## The band gaps of crystals that contain cadmium

For 13 crystals that contain cadmium, the band gaps were calculated with HLE17, using VASP. The table collects the results. The geometries are those obtained by relaxing each crystal with r2SCAN. The column of mean atomic masses is derived from the formulas rather than computed.

```
crystal,mean atomic mass (u),band gap (eV)
ZnCdSe2 (P3m1),83.9,1.589
ZnCdO2 (P3m1),52.4,0.699
CdCuGe2P4 (I-4),55.6,0.000
MgCdSe2 (P-4m2),73.7,2.436
Zn2CdCu (P4/mmm),76.7,0.000
CdGe2SnP4 (I-4),62.5,0.000
CdAg2SiSe4 (I-42m),84.0,1.192
CdS (wurtzite),72.2,2.235
CdAg2GeSe4 (I-42m),89.6,0.661
ZnCdTe2 (P3m1),108.2,1.405
CdAg2SnSe4 (I-42m),95.3,0.548
CdZnS2 (P3m1),60.5,2.319
MgCdS2 (P-4m2),50.2,3.160
```

Knowing the mean atomic mass of a crystal here says little about its band gap. A mean band gap of 2.571 eV holds for the 3 crystals that contain sulfur, against 0.853 eV for the rest. The band gap drops step by step along CdAg2SiSe4 1.192 eV, CdAg2GeSe4 0.661 eV, CdAg2SnSe4 0.548 eV, where a single element moves down its group.